Calculations with r2SCAN, carried out in VASP, provided the mean nearest-neighbour distance, density and density of states near the Fermi level of the 13 crystals that contain silicon given in the table.

| crystal | structure | mean nearest-neighbour distance (Å) | density (g/cm³) | DOS within 0.2 eV of the Fermi level (states/eV per atom) |
|---|---|---|---|---|
| Ni2Si | P6_3/mmc | 2.31 | 7.559 | 0.537 |
| CoPtSiGe | P2_1 | 2.38 | 10.898 | 0.417 |
| ZrTiCo2Si4 | Pm | 2.40 | 5.710 | 0.483 |
| TaSiGe2 | P-4m2 | 2.44 | 6.345 | 0.742 |
| HfPt3Si4 | Pm | 2.47 | 11.334 | 0.436 |
| WSi | WC type | 2.51 | 11.910 | 0.308 |
| LuPd2Si2 | I4/mmm | 2.51 | 8.904 | 0.460 |
| TaRu3Si2 | P4/mmm | 2.54 | 11.101 | 0.529 |
| TiTa2Si6 | C222 | 2.56 | 7.474 | 0.224 |
| Zr2HfNbSi4 | Pm | 2.56 | 6.982 | 0.383 |
| ThRh2Si2 | I4/mmm | 2.57 | 9.619 | 0.496 |
| HfTiSi2 | Cmmm | 2.64 | 7.353 | 0.493 |
| SrPd2Si2 | I4/mmm | 2.64 | 6.386 | 0.542 |

Within this set, the mean nearest-neighbour distances and densities show no evident correlation. A similar mean nearest-neighbour distance does not imply a similar density, as the comparison of Zr2HfNbSi4 (2.56 Å, 6.982 g/cm³) with ThRh2Si2 (2.57 Å, 9.619 g/cm³) shows.